Molybdenum vacancies: maximum shift of a host atom and density of states near the Fermi level

Below are 9 molybdenum vacancies. For each one the table gives the maximum shift of a host atom and density of states near the Fermi level, as calculated with rVV10 in the unnamed code.

| crystal | crystal structure | defect | max. shift of a host atom (Å) | DOS within 0.4 eV of the Fermi level (states/eV per atom) |
|---|---|---|---|---|
| VMoSe4 | P-6m2 | Mo vacancy, cell of 23 atoms | 0.0 | 0.59 |
| V2Mo2Te7Se | P3m1 | Mo vacancy (site 1 of 2), cell of 35 atoms | 0.1 | 0.63 |
| ReMo3Te8 | Pmm2 | Mo vacancy (site 3 of 3), cell of 23 atoms | 0.1 | 0.57 |
| MoSnSe2S2 | P3m1 | Mo vacancy (site 2 of 2), cell of 35 atoms | 0.4 | 0.45 |
| TaMoSe4 | Cm | Mo vacancy, cell of 35 atoms | 0.5 | 0.47 |
| TaWMoS6 | P3m1 | Mo vacancy, cell of 35 atoms | 0.6 | 0.38 |
| PtMo3Se8 | Pmm2 | Mo vacancy (site 2 of 3), cell of 23 atoms | 0.6 | 0.32 |
| NbMoS4 | P-6m2 | Mo vacancy, cell of 23 atoms | 0.6 | 0.56 |
| Mo4Te5Se3 | Pm | Mo vacancy (site 2 of 4), cell of 23 atoms | 0.7 | 0.33 |

The largest maximum shift of a host atom in the table belongs to the Mo vacancy in Mo4Te5Se3 (0.7 Å). The smallest maximum shift of a host atom belongs to the Mo vacancy in VMoSe4 (0.0 Å). A higher density of states near the Fermi level mostly comes with a smaller maximum shift of a host atom in this table, though not in every case.

Exceptions exist. Take the Mo vacancy in NbMoS4: its density of states near the Fermi level, 0.56 states/eV per atom, is higher than that of the Mo vacancy in MoSnSe2S2, 0.45 states/eV per atom. Yet its maximum shift of a host atom, 0.6 Å, is larger than that of the Mo vacancy in MoSnSe2S2, 0.4 Å. The Mo vacancy in ReMo3Te8 and the Mo vacancy in NbMoS4 have nearly the same density of states near the Fermi level (0.57 states/eV per atom and 0.56 states/eV per atom), but their maximum shift of a host atom differs clearly: 0.1 Å against 0.6 Å.